For 8 crystals that contain iodine, mean nearest-neighbour distance and density were calculated with PET-OMat-S+D3(BJ), using UPET 0.3.1. The table gives the results. No calculation went into the mean atomic mass. It is taken from the formula.

| crystal | structure | mean nearest-neighbour distance (Å) | density (g/cm³) | mean atomic mass (u) |
|---|---|---|---|---|
| KBaI3 | P4/mbm | 3.456 | 3.47 | 111.43 |
| Cs2SnPbI6 | P4/m | 3.293 | 4.76 | 135.31 |
| PbI2 | CdI2 type | 3.238 | 6.11 | 153.67 |
| ScI3 | P-31m | 2.878 | 4.75 | 106.41 |
| CuAuI2 | P3m1 | 2.606 | 7.24 | 128.58 |
| LiAlI4 | Pban | 2.592 | 4.04 | 90.25 |
| Ta3NbSe16I2 | F222 | 2.543 | 6.41 | 97.87 |
| Zn2PI | P3m1 | 2.406 | 4.76 | 72.16 |

Mostly, the mean atomic mass is higher in crystals whose mean nearest-neighbour distance is larger. KBaI3 and PbI2 go against this. KBaI3 has the larger mean nearest-neighbour distance (3.456 Å against 3.238 Å), yet its mean atomic mass is lower: 111.43 u against 153.67 u. 3.456 Å for KBaI3 is the largest mean nearest-neighbour distance listed. The smallest is 2.406 Å, for Zn2PI. CuAuI2 and LiAlI4 have nearly the same mean nearest-neighbour distance, 2.606 Å and 2.592 Å. Their mean atomic mass differs clearly: 128.58 u against 90.25 u.